**Properties of crystals that contain tin: effective electron mass and effective hole mass**

The table below lists the effective electron mass and effective hole mass of 10 crystals that contain tin, calculated with PBEsol in GPAW 26.7.0.

```
crystal       structure  electron mass (mₑ)  hole mass (mₑ)
Ba3Sn2         P4_32_12                0.82           0.852
SnSe2              Fdd2                0.16           0.316
Na2ZnSnO4        C222_1                0.32           1.276
Ge3Sn3N8           R-3m                0.13           0.680
MgSnO3             C2/m                0.28           2.730
SnO2               Pccn                0.17           0.960
Ca2TiSnO6        P4/mmm                0.63           1.148
Zn2SiSnP4           I-4                0.39           0.223
TiPdSn     half-Heusler                0.86           0.922
Si2GeSnO8            P3                0.62           2.507
```

No clear relation between the effective electron mass and the effective hole mass is apparent in this table. Of the crystals listed, TiPdSn has the largest effective electron mass, at 0.86 mₑ, and Ge3Sn3N8 has the smallest, at 0.13 mₑ.